Results for crystals of two elements: density and mean nearest-neighbour distance

Listed below are 18 crystals of two elements with their density and mean nearest-neighbour distance, as obtained from LDA calculations in SIESTA 5.4.2. No calculation is required for the mean atomic mass, which is fixed by the formula.

```
crystal               mean atomic mass (u)  density (g/cm³)  mean nearest-neighbour distance (Å)
CuO (rock salt)                       39.8              7.5                                 2.07
Sc2O3 (P-3m1)                         27.6              4.4                                 2.08
CrSi2 (P6_422)                        36.1              5.3                                 2.44
Si3Sn2 (Cm)                           64.3              4.3                                 2.46
Al2Se3 (P-3m1)                        58.2              4.6                                 2.49
Al2Ru (antifluorite)                  51.7              5.4                                 2.50
HgS (zinc blende)                    116.3              7.8                                 2.53
MoAs (I4_1md)                         85.4              8.9                                 2.53
IrAs (NiAs type)                     133.6             13.7                                 2.54
WAs (I4_1md)                         129.4             13.5                                 2.54
ZrS2 (Pa-3)                           51.8              4.3                                 2.55
IrRu3 (Pmm2)                         123.9             15.5                                 2.63
HfZn3 (Cu3Au type)                    93.7             10.5                                 2.76
TiSb (NiAs type)                      84.8              6.7                                 2.76
CuSn3 (C2/m)                         104.9              7.8                                 2.76
Mg2Ge3 (C2/m)                         53.3              4.7                                 2.85
LiMg (CsCl type)                      15.6              1.4                                 2.91
PbBi (R-3m)                          208.1             10.7                                 3.18
```

The density ranges from 1.4 g/cm³ for LiMg to 15.5 g/cm³ for IrRu3. For most crystals in the table, a higher density is accompanied by a higher mean atomic mass. An exception to this tendency is CuO: its density is higher than that of Si3Sn2 (7.5 g/cm³ against 4.3 g/cm³), yet its mean atomic mass is lower (39.8 u against 64.3 u). For Si3Sn2, the mean atomic mass is higher than for CuO, yet the density is lower. This follows from the larger volume per atom of Si3Sn2, 25.1 Å³ compared with 8.8 Å³. A similar density does not imply a similar mean atomic mass, as seen for HfZn3 (10.5 g/cm³, 93.7 u) and PbBi (10.7 g/cm³, 208.1 u). A mean density of 12.0 g/cm³ is obtained for the 3 crystals that contain arsenic, compared with 6.7 g/cm³ for the others.

With LDA, volumes usually come out slightly too small, so the densities are slightly too high.